For 10 crystals of space group P-62m that contain nitrogen, the table gives the formation energies as calculated with PBE in GPAW. Mean atomic masses are taken from the formulas, not from the calculations.

| crystal | formation energy (eV/atom) | mean atomic mass (u) |
|---|---|---|
| VN | -0.96 | 32.5 |
| NbVCrN3 | -0.86 | 39.6 |
| NbN | -1.18 | 53.5 |
| MoN | -0.21 | 55.0 |
| NbAlWN3 | -0.62 | 57.6 |
| TaNbN2 | -1.15 | 75.5 |
| Ta2VN3 | -1.11 | 75.8 |
| Ta2NbN3 | -1.15 | 82.8 |
| W2MoN3 | -0.18 | 84.3 |
| TaN | -1.16 | 97.5 |

No clear relation between formation energy and mean atomic mass appears in these data. Going down the group in VN -0.96 eV/atom, NbN -1.18 eV/atom, TaN -1.16 eV/atom, with only one element replaced, the formation energy shows no consistent direction.